Volume per atom and density across a set of crystals that contain nickel

This table collects calculated values for 8 crystals that contain nickel. The properties shown are volume per atom and density, and every value comes from PBEsol calculations in GPAW 26.7.0.

<table>
<tr><th>crystal</th><th>structure</th><th>volume per atom (Å³)</th><th>density (g/cm³)</th></tr>
<tr><td>CoNi2W</td><td>F-43m</td><td>11.58</td><td>12.92</td></tr>
<tr><td>TaNi3</td><td>Pmmn</td><td>11.92</td><td>12.43</td></tr>
<tr><td>Fe9Ni2Pt</td><td>P4/mmm</td><td>11.68</td><td>9.66</td></tr>
<tr><td>FeNi</td><td>CsCl type</td><td>11.14</td><td>8.54</td></tr>
<tr><td>CoNi3Ge4</td><td>Pm</td><td>13.02</td><td>8.38</td></tr>
<tr><td>Al2NiRu</td><td>I4/mmm</td><td>12.53</td><td>7.08</td></tr>
<tr><td>LaNi2Si3</td><td>P6/mmm</td><td>14.84</td><td>6.35</td></tr>
<tr><td>BaAl9Ni2</td><td>P6/mmm</td><td>17.75</td><td>3.88</td></tr>
</table>

There is a tendency in the table: where the volume per atom is larger, the density is usually lower. It is a tendency, not a strict law, so some crystals may not follow it. One exception is given by TaNi3 and FeNi, with values of volume per atom of 11.92 Å³ and 11.14 Å³ and values of density of 12.43 g/cm³ and 8.54 g/cm³. Here the crystal with the larger volume per atom, TaNi3, has the higher density. Density is the mean atomic mass divided by the volume per atom. For TaNi3 the mean atomic mass is 89.3 u, while for FeNi it is 57.3 u. This difference in mass explains why TaNi3 is denser than FeNi, even with its larger volume per atom. Of all the crystals in the table, BaAl9Ni2 has the largest volume per atom, at 17.75 Å³, and FeNi has the smallest volume per atom, at 11.14 Å³.